Crystals that contain cobalt, maximum atomic spin moment and mean nearest-neighbour distance

Below are 13 crystals that contain cobalt with their maximum atomic spin moment and mean nearest-neighbour distance. All values were calculated in VASP 6.6.1 at the LDA level.

```
crystal,structure,max. spin moment of an atom (μB),mean nearest-neighbour distance (Å)
Fe2Co2Pt,I4mm,2.54,2.4191
Fe3Co,R-3m,2.17,2.3865
MnCoP,Pnma,2.14,2.1978
CoPt,R-3m,1.76,2.5997
CrCoAs,P4/nmm,1.74,2.3354
Co5Ni2Pt3,P2/m,1.65,2.4407
SrCoSO2,P4/mmm,1.60,2.1492
CaHfCo5Ni5,Cmm2,1.31,2.3764
Al2Co3Ni3,P-6m2,1.02,2.4447
Co5AgSn2,Pm,0.97,2.5067
Sr2CoWO6,I4/m,0.92,2.0551
TaAlCo6,P4/mmm,0.64,2.4485
CoNiGe2,P4/mmm,0.17,2.4811
```

Plotted against the maximum atomic spin moment, the mean nearest-neighbour distance would show no clear pattern for these entries. Of all entries, CoPt shows the largest mean nearest-neighbour distance (2.5997 Å) and Sr2CoWO6 the smallest (2.0551 Å).